**Electron affinity, ionisation energy and minimum direct gap across sheets that contain molybdenum**

For 9 sheets that contain molybdenum, we calculated the electron affinity, ionisation energy and minimum direct gap. The calculations used PBE and were carried out in GPAW. Before these calculations, the structures had already been relaxed with PBE+D3(BJ).

| crystal | form | electron affinity (eV) | ionisation energy (eV) | minimum direct gap (eV) |
|---|---|---|---|---|
| Ta2Mo2O11 | 2 layers | 5.990 | 8.641 | 2.7 |
| W2MoS6 | single layer | 3.951 | 5.772 | 1.8 |
| MoS2 | single layer | 4.162 | 5.926 | 1.8 |
| WMoS4 | 2 layers | 4.183 | 5.367 | 1.6 |
| WMoSe2S2 | single layer | 3.880 | 5.427 | 1.5 |
| WMoO4 | 2 layers | 5.409 | 6.371 | 1.5 |
| WMoSe4 | single layer | 3.668 | 5.181 | 1.5 |
| MoSe2 | turned 180°, Se over Mo | 3.974 | 5.081 | 1.5 |
| WMoTe4 | 3 layers | 3.827 | 4.630 | 0.9 |

The ionisation energy spans a range from 4.630 eV for WMoTe4 to 8.641 eV for Ta2Mo2O11. Crystals with a higher ionisation energy tend to have a larger electron affinity as well. W2MoS6 and WMoS4 break the pattern. The ionisation energy of W2MoS6, 5.772 eV, is higher than the 5.367 eV of WMoS4. Even so, its electron affinity is smaller: 3.951 eV against 4.183 eV. A similar case involves WMoSe2S2 and MoSe2. Here WMoSe2S2 has the higher ionisation energy of the two, 5.427 eV compared with 5.081 eV. But its electron affinity, 3.880 eV, is smaller than the 3.974 eV found for MoSe2. The mean ionisation energy comes to 5.458 eV for the 6 crystals that contain tungsten. It comes to 6.549 eV for all the others.